Computed formation energy, mean nearest-neighbour distance and density in crystals of space group C2/m

This table holds the formation energy, mean nearest-neighbour distance and density of 14 crystals of space group C2/m. All values were computed in VASP at the r2SCAN level.

| crystal | formation energy (eV/atom) | mean nearest-neighbour distance (Å) | density (g/cm³) |
|---|---|---|---|
| YSc4AlN6 | -1.94 | 2.21 | 4.55 |
| ZrWSn2Se8 | -0.63 | 2.62 | 5.93 |
| Au2As3 | -0.06 | 2.44 | 9.13 |
| Pt4SiGe | -0.60 | 2.46 | 15.19 |
| Sn6Te3Se2S | -0.32 | 3.03 | 6.09 |
| BiS2 | -0.35 | 2.42 | 6.05 |
| MgZnO2 | -2.30 | 2.11 | 5.31 |
| Ca4AgAuO6 | -2.20 | 2.20 | 5.66 |
| MnH4Br2O2 | -1.17 | 1.41 | 3.15 |
| Sn2Pb3Se2S3 | -0.56 | 2.92 | 6.85 |
| Ba4NbInO8 | -2.93 | 2.22 | 6.32 |
| GaInSiO4 | -1.89 | 1.85 | 4.54 |
| ZrHf5N6 | -1.99 | 2.24 | 12.76 |
| Sn5PbS6 | -0.44 | 2.86 | 5.53 |

The largest mean nearest-neighbour distance in the set belongs to Sn6Te3Se2S at 3.03 Å, the smallest to MnH4Br2O2 at 1.41 Å. Crystals with a larger mean nearest-neighbour distance mostly have a higher formation energy as well, though not in every case. Ba4NbInO8 and MnH4Br2O2 go the other way. Although the mean nearest-neighbour distance of Ba4NbInO8 is larger (2.22 Å versus 1.41 Å), its formation energy of -2.93 eV/atom is lower than the -1.17 eV/atom found for MnH4Br2O2.